## Films that contain antimony: ionisation energy, electron affinity and minimum direct gap

Calculations with HSE06 in VASP gave ionisation energy, electron affinity and minimum direct gap for 11 films that contain antimony, as tabulated below. Geometries come from an earlier relaxation with PBEsol.

```json
[
  {"crystal": "GeSnSb2Te5(010)", "crystal structure": "Cm", "film": "12.2 Å", "ionisation energy (eV)": 4.82, "electron affinity (eV)": 3.88, "minimum direct gap (eV)": 1.0},
  {"crystal": "In3Sb2As(010)", "crystal structure": "Imm2", "film": "13.5 Å", "ionisation energy (eV)": 4.95, "electron affinity (eV)": 3.94, "minimum direct gap (eV)": 1.0},
  {"crystal": "Al3Sb2P(110)", "crystal structure": "–", "film": "13 Å, P at the surface", "ionisation energy (eV)": 5.34, "electron affinity (eV)": 4.11, "minimum direct gap (eV)": 1.2},
  {"crystal": "In3SbAsP(010)", "crystal structure": "Cm", "film": "8.7 Å", "ionisation energy (eV)": 5.27, "electron affinity (eV)": 3.59, "minimum direct gap (eV)": 1.7},
  {"crystal": "AlGa2SbAs2(010)", "crystal structure": "Imm2", "film": "8.3 Å", "ionisation energy (eV)": 5.20, "electron affinity (eV)": 3.79, "minimum direct gap (eV)": 1.7},
  {"crystal": "Sb4Te5Se(010)", "crystal structure": "C2/m", "film": "4.2 Å", "ionisation energy (eV)": 5.30, "electron affinity (eV)": 3.49, "minimum direct gap (eV)": 1.8},
  {"crystal": "In3SbP2(100)", "crystal structure": "Imm2", "film": "8.6 Å", "ionisation energy (eV)": 5.37, "electron affinity (eV)": 3.55, "minimum direct gap (eV)": 1.9},
  {"crystal": "AlInSbP(11-20)", "crystal structure": "P3m1", "film": "8.5 Å", "ionisation energy (eV)": 5.53, "electron affinity (eV)": 3.52, "minimum direct gap (eV)": 2.1},
  {"crystal": "Al5SbAs4(100)", "crystal structure": "I-4m2", "film": "4.1 Å", "ionisation energy (eV)": 5.52, "electron affinity (eV)": 3.45, "minimum direct gap (eV)": 2.2},
  {"crystal": "Na2BiSbS4(11-20)", "crystal structure": "–", "film": "8 Å, Sb at the surface", "ionisation energy (eV)": 5.26, "electron affinity (eV)": 2.85, "minimum direct gap (eV)": 2.6},
  {"crystal": "KSbO2(001)", "crystal structure": "C2/c", "film": "11.5 Å", "ionisation energy (eV)": 5.16, "electron affinity (eV)": 2.29, "minimum direct gap (eV)": 2.9}
]
```

Values of electron affinity range from 2.29 eV for KSbO2(001) to 4.11 eV for Al3Sb2P(110). The table shows a tendency for electron affinity to be smaller where minimum direct gap is larger. Compare Al3Sb2P(110) and GeSnSb2Te5(010): Al3Sb2P(110) has the larger minimum direct gap (1.2 eV, 1.0 eV), yet its electron affinity of 4.11 eV is larger than that of GeSnSb2Te5(010), 3.88 eV.